**Computed maximum atomic spin moment and density of states near the Fermi level for a set of crystals of three elements**

Calculations with PBE in CP2K 2026.2 supply the maximum atomic spin moment and density of states near the Fermi level of the 9 crystals of three elements shown below. Before these calculations, the structures were relaxed with a different method, PBE+D3(BJ). Unlike the other columns, the mean atomic mass requires no calculation, being fixed by the formula.

```
crystal          max. spin moment of an atom (μB)  mean atomic mass (u)  DOS within 0.2 eV of the Fermi level (states/eV per atom)
NbFeS4 (P3m1)                                0.00                  46.2                                                       1.11
TaFeS4 (P3m1)                                0.00                  60.8                                                       1.10
OsI2Br2 (Cmmm)                               0.38                 120.8                                                       0.93
NbFeS4 (P-6m2)                               0.00                  46.2                                                       0.92
TaVSe4 (P-6m2)                               1.27                  91.3                                                       0.53
HfVSe4 (P2/m)                                1.66                  90.9                                                       0.43
VSn2Se6 (P-3m1)                              1.81                  84.7                                                       0.36
VSbCl8 (Cmmm)                                0.00                  45.6                                                       0.35
VTeSe (R3m)                                  1.14                  85.8                                                       0.34
```

The mean maximum atomic spin moment is 1.47 μB for the 4 crystals that contain selenium, as against 0.08 μB for the rest of the table. As a rule, the maximum atomic spin moment and the mean atomic mass rise together in this table, although individual crystals may depart from this. Compare VSn2Se6 and OsI2Br2: the maximum atomic spin moment is larger for VSn2Se6 (1.81 μB against 0.38 μB), whereas the mean atomic mass of VSn2Se6 is lower (84.7 u against 120.8 u). This does not follow the tendency.